### Results for crystals that contain lead: density of states near the Fermi level and Fermi velocity

The following table holds density of states near the Fermi level and Fermi velocity of 7 crystals that contain lead, as computed with LDA in SIESTA. Before these calculations, another method, PBEsol, relaxes the crystal structures. We take the mean atomic mass from the formula, not from the calculations.

| crystal | DOS within 0.2 eV of the Fermi level (states/eV per atom) | mean Fermi velocity (×10⁵ m/s) | mean atomic mass (u) |
|---|---|---|---|
| VSnPbC (P3m1) | 0.8 | 2.50 | 97.22 |
| MgPb (Pmma) | 0.4 | 11.71 | 115.75 |
| YZnPb (half-Heusler) | 0.6 | 5.64 | 120.50 |
| YGaPb (half-Heusler) | 0.7 | 5.34 | 121.94 |
| GePb2C (R3m) | 0.4 | 9.03 | 124.76 |
| HgPbSeS (Pmm2) | 0.2 | 6.04 | 129.71 |
| YCdPb (half-Heusler) | 0.7 | 5.13 | 136.17 |

The Fermi velocity and the density of states near the Fermi level tend to move in opposite directions: a higher Fermi velocity usually comes with a lower density of states near the Fermi level. Not every pair follows the pattern. For MgPb and HgPbSeS, the Fermi velocities are 11.71 ×10⁵ m/s and 6.04 ×10⁵ m/s, so MgPb has the higher Fermi velocity, yet the densities of states near the Fermi level are 0.4 states/eV per atom and 0.2 states/eV per atom, and the density of states near the Fermi level of MgPb is the higher one. MgPb has the highest Fermi velocity in the table, at 11.71 ×10⁵ m/s, and VSnPbC the lowest, at 2.50 ×10⁵ m/s.